Films with (111) faces: computed minimum direct gap and electron affinity

We calculate the minimum direct gap and electron affinity of 11 films with (111) faces with PBE, using VASP, and collect the results in the table below.

```
crystal       crystal structure              film  minimum direct gap (eV)  electron affinity (eV)
C(111)                  diamond  18.6 Å, H-capped                     2.62                    0.82
BaF2(111)              fluorite            18.0 Å                     6.12                    1.12
PbF2(111)              fluorite            10.4 Å                     4.31                    2.47
SrH2(111)              fluorite            10.2 Å                     2.97                    2.50
Mg2Ge(111)         antifluorite            14.8 Å                     0.74                    2.85
Si(111)                 diamond   6.3 Å, H-capped                     1.95                    3.50
Ge(111)                 diamond  10.0 Å, H-capped                     0.34                    4.17
Cu2O(111)                 Pn-3m            12.4 Å                     0.45                    4.32
K2PtBr6(111)              Fm-3m            18.3 Å                     1.30                    4.97
Cs2SnI6(111)              Fm-3m            20.9 Å                     0.41                    5.29
TeS3(111)                 Im-3m             9.6 Å                     0.44                    5.33
```

Crystals with a larger minimum direct gap mostly have a smaller electron affinity. A comparison of PbF2(111) and C(111) runs against this tendency. PbF2(111) has the larger minimum direct gap of the two (4.31 eV against 2.62 eV), while its electron affinity (2.47 eV) is larger than that of C(111) (0.82 eV). The minimum direct gap spans from 0.34 eV for Ge(111) to 6.12 eV for BaF2(111).